Calculated volume per atom and minimum direct gap of crystals of two elements

Listed below are the volume per atom and minimum direct gap of 10 crystals of two elements. None of the values is taken from experiment: each was calculated with PBE+D3(BJ), with the unnamed plane-wave code used for the runs.

```
crystal           volume per atom (Å³)  minimum direct gap (eV)
IrS2 (Pnma)                     16.550                      0.6
HfO2 (P4_2/nmc)                 11.180                      4.7
GeP (C2/m)                      19.709                      0.4
AlP (R-3m)                      20.811                      0.7
WS2 (P6_3/mmc)                  17.433                      1.8
BN (wurtzite)                    5.879                      8.3
Nb2O5 (P2_1/m)                  12.908                      2.9
ZrO2 (CdI2 type)                14.142                      4.4
HfO2 (fluorite)                 10.876                      3.8
ZrS2 (Pa-3)                     20.672                      0.4
```

Crystals with a larger minimum direct gap are generally found to have a smaller volume per atom, although the trend is not followed in every case. Exceptions do occur. For AlP, a minimum direct gap of 0.7 eV is found together with a volume per atom of 20.811 Å³, and for GeP, a minimum direct gap of 0.4 eV together with a volume per atom of 19.709 Å³. Thus AlP has the larger minimum direct gap, but its volume per atom is larger. The 3 crystals that contain sulfur have a mean minimum direct gap of 0.9 eV, whereas the mean for the others is 3.6 eV.